The table lists the calculated ionisation energy, minimum direct gap and electron affinity of 17 films with (010) faces, obtained with LAK in VASP. The crystal structures were relaxed beforehand with PBEsol.

\begin{tabular}{lrrrrr}
\hline
crystal & crystal structure & film & ionisation energy (eV) & minimum direct gap (eV) & electron affinity (eV) \\
\hline
PbF2(010) & Pnma & 5.8 Å & 6.4 & 4.87 & 1.5 \\
HfO2(010) & P2\_1/c & 10.3 Å & 3.9 & 2.02 & 1.9 \\
SrCl2(010) & – & 13 Å, Cl at the surface & 8.0 & 5.64 & 2.4 \\
Si5Sn(010) & Imm2 & 5.9 Å, H-capped & 4.6 & 1.60 & 3.0 \\
MgZn2CdTe4(010) & Cm & 8.8 Å & 5.6 & 2.45 & 3.1 \\
ScAlN2(010) & C2/m & 4.5 Å & 3.9 & 0.74 & 3.2 \\
Al2GaInSb4(010) & Cm & 4.4 Å & 5.1 & 1.75 & 3.6 \\
Ge2Sb2Te5(010) & Cm & 6.0 Å & 4.2 & 0.41 & 3.8 \\
AgBi2S3Cl(010) & P2\_1/m & 9.9 Å & 5.4 & 1.61 & 3.9 \\
GeSnTe2(010) & Cm & 6.4 Å & 4.4 & 0.45 & 4.0 \\
Al2GaP3(010) & – & 12 Å, P at the surface & 6.0 & 2.36 & 4.1 \\
Ga2InSb2P(010) & Imm2 & 8.6 Å & 4.6 & 0.45 & 4.1 \\
Nb2O5(010) & Pmmn & 19.3 Å & 6.1 & 2.19 & 4.5 \\
ZrTiO4(010) & P2/c & 10.2 Å & 8.4 & 3.87 & 4.7 \\
Ga3In2As3P2(010) & Imm2 & 6.1 Å & 5.0 & 0.94 & 4.8 \\
Al2GaInP4(010) & Cm & 5.9 Å & 5.8 & 0.94 & 4.9 \\
GeSnO4(010) & Cmmm & 13.1 Å & 7.8 & 1.69 & 6.2 \\
\hline
\end{tabular}

The ionisation energy broadly follows the minimum direct gap: crystals whose minimum direct gap is larger mostly have a higher ionisation energy. HfO2(010) departs from this: its minimum direct gap is larger than that of Ga3In2As3P2(010) (2.02 eV against 0.94 eV), yet its ionisation energy is lower (3.9 eV against 5.0 eV). Crystals that contain oxygen, 4 in number, average an ionisation energy of 6.5 eV, the others 5.3 eV.